# Arsenic vacancies in crystals that contain phosphorus and their defect formation energy and outward shift of the neighbours

Below you'll find the defect formation energy and outward shift of the neighbours of 7 arsenic vacancies in crystals that contain phosphorus. Everything was calculated in the unnamed code at the PBEsol level.

| crystal | crystal structure | defect | defect formation energy (eV) | mean outward shift of neighbours (Å) |
|---|---|---|---|---|
| In7As5P2 | R3m | As vacancy (site 2 of 5), cell of 41 atoms | 2.421 | −0.3 |
| In6As5P | P3m1 | As vacancy (site 4 of 5), cell of 35 atoms | 2.411 | −0.3 |
| In3AsP2 | Imm2 | As vacancy, cell of 29 atoms | 2.540 | −0.3 |
| Al2AsP | P3m1 | As vacancy (site 2 of 3), cell of 47 atoms | 3.679 | −0.2 |
| Ga6AsP5 | P3m1 | As vacancy, cell of 47 atoms | 2.890 | −0.2 |
| Al6Sb3As2P | Pm | As vacancy (site 1 of 2), cell of 47 atoms | 3.439 | −0.2 |
| Ca3Ag3As2P | P-6 | As vacancy (next to 3 Ag and 6 Ca), cell of 26 atoms | 3.378 | 0.0 |

There's a general trend here: the larger the outward shift of the neighbours, the higher the defect formation energy, more or less. It doesn't hold for the As vacancy in Ca3Ag3As2P compared with the As vacancy in Al2AsP. Its outward shift of the neighbours is larger (0.0 Å against −0.2 Å), yet its defect formation energy, at 3.378 eV, is lower than that of the As vacancy in Al2AsP, at 3.679 eV. Averaged over the 3 crystals that contain indium, defect formation energy comes to 2.457 eV. For all the others it's 3.346 eV. Of all the crystals listed, the As vacancy in Al2AsP comes out with the highest defect formation energy, 3.679 eV, while the As vacancy in In6As5P has the lowest, 2.411 eV.